Using UPET at the PET-OMat-S level, we calculated the mean nearest-neighbour distance and formation energy of 10 crystals that contain vanadium. The table summarizes the results. Calculations of this kind do not establish whether all of these crystals can be synthesised, and some exist only on paper.

```
crystal    structure  mean nearest-neighbour distance (Å)  formation energy (eV/atom)
VInGeC           R3m                                2.087                      0.6770
V3Mn3SnPb       P3m1                                2.532                      0.1302
Ti2VCo2Ge      P-6m2                                2.483                      0.0220
Nb2VSi5Ge       I4mm                                2.640                     −0.3555
TaVSiC           R3m                                2.222                     −0.4120
VPdPt           Fmm2                                2.691                     −0.4342
TiVMoC2          R3m                                2.093                     −0.5093
V6As5P         P-62m                                2.444                     −0.5102
Nb3V2CN4        R-3m                                2.155                     −0.8288
Li2VSe2        P-4m2                                2.560                     −0.8367
```

The formation energy and the mean nearest-neighbour distance show no clear relation in this table.